Results for crystals that contain ruthenium: shear modulus and mean nearest-neighbour distance

The following table contains 10 crystals that contain ruthenium. For each, the shear modulus and mean nearest-neighbour distance were computed with PET-MAD-S 1.6 in UPET 0.3.1.

| crystal | structure | shear modulus (GPa) | mean nearest-neighbour distance (Å) |
|---|---|---|---|
| TaRuN2 | P3m1 | 29.13 | 1.97 |
| Ta3NbRu4 | I4/mmm | 50.08 | 2.71 |
| AlRu | CsCl type | 107.89 | 2.58 |
| TaAlRu | Amm2 | 83.53 | 2.61 |
| TiRu | CsCl type | 102.89 | 2.66 |
| Pt3Ru7 | Amm2 | 127.27 | 2.67 |
| LiIn2Ru | Heusler | 38.49 | 2.80 |
| AlRu | P2_13 | 82.09 | 2.47 |
| NbAlRu2 | Heusler | 113.52 | 2.67 |
| TaNb2Ru9 | P4/mmm | 86.31 | 2.74 |

At the two ends of the range in mean nearest-neighbour distance are TaRuN2, with 1.97 Å, and LiIn2Ru, with 2.80 Å. For the crystals listed, the mean nearest-neighbour distance gives no reliable indication of the shear modulus.